## Calculated net spin moment per atom and volume per atom of crystals that contain iron

Each of the 9 crystals that contain iron in the table was calculated with PBE in the unnamed code, and the rows give the resulting net spin moment per atom and volume per atom.

```
crystal	net moment per atom (μB)	volume per atom (Å³)
Fe3NiSb7As (Pm)	0.155	20.1
FeSb2 (Pnnm)	0.318	20.7
FeCuRh2F12 (P-1)	0.438	12.9
MnFeGe4 (I422)	0.452	14.6
FeNi8Pt7 (Fmmm)	0.680	13.2
FeSiO3 (C2/c)	0.800	11.5
FeO (P4_2/mmc)	1.046	10.2
Fe2Ni5 (Immm)	1.219	11.1
Fe4Ni3PdPt4 (P1)	1.291	13.4
```

The volume per atom spans from 10.2 Å³ for FeO to 20.7 Å³ for FeSb2. As a rule, where the net spin moment per atom is larger, the volume per atom is smaller. The net spin moment per atom of Fe4Ni3PdPt4 is larger than that of FeSiO3, 1.291 μB compared with 0.800 μB, and still its volume per atom is larger: 13.4 Å³ for Fe4Ni3PdPt4, 11.5 Å³ for FeSiO3.